Calculated with vdW-DF-cx in SIESTA 5.4.2, the elastic constant C12, mean nearest-neighbour distance and shear modulus of 11 crystals that contain cadmium are set out below. Mean atomic masses are taken from the formulae and do not come from the calculations.

| crystal | structure | C12 (GPa) | mean nearest-neighbour distance (Å) | shear modulus (GPa) | mean atomic mass (u) |
|---|---|---|---|---|---|
| SrCdSnH2 | P3m1 | 40.39 | 2.06 | 28.2 | 64.15 |
| CdSn2Se2S | P3m1 | 42.67 | 2.88 | 26.8 | 89.97 |
| CdZnS2 | P3m1 | 55.15 | 2.40 | 21.8 | 60.48 |
| AlCdSbSe | R3m | 35.95 | 2.57 | 21.1 | 85.03 |
| CdSe | zinc blende | 54.13 | 2.64 | 13.9 | 95.69 |
| RbCdSb | P4/nmm | 14.23 | 3.21 | 13.3 | 106.55 |
| In2CdTe4 | I-4 | 26.14 | 2.83 | 13.0 | 121.78 |
| Cd2HgSeS2 | P3m1 | 45.58 | 2.58 | 12.9 | 94.75 |
| CdHgSeS | P3m1 | 59.37 | 2.56 | 12.4 | 106.01 |
| CsCdSb | P4/nmm | 9.60 | 3.24 | 11.2 | 122.36 |
| Cd2I3Cl | R-3m | 16.06 | 2.87 | 9.5 | 106.83 |

The shear modulus ranges from 9.5 GPa for Cd2I3Cl to 28.2 GPa for SrCdSnH2. Where the shear modulus is higher, the mean atomic mass is generally lower. Compare RbCdSb with Cd2HgSeS2: the shear modulus is 13.3 GPa for RbCdSb and 12.9 GPa for Cd2HgSeS2, so higher for RbCdSb, whereas the mean atomic mass of RbCdSb, 106.55 u, is higher than that of Cd2HgSeS2, 94.75 u. The shear modulus of In2CdTe4, 13.0 GPa, is close to that of Cd2HgSeS2, 12.9 GPa. Their mean atomic masses, however, are 121.78 u and 94.75 u.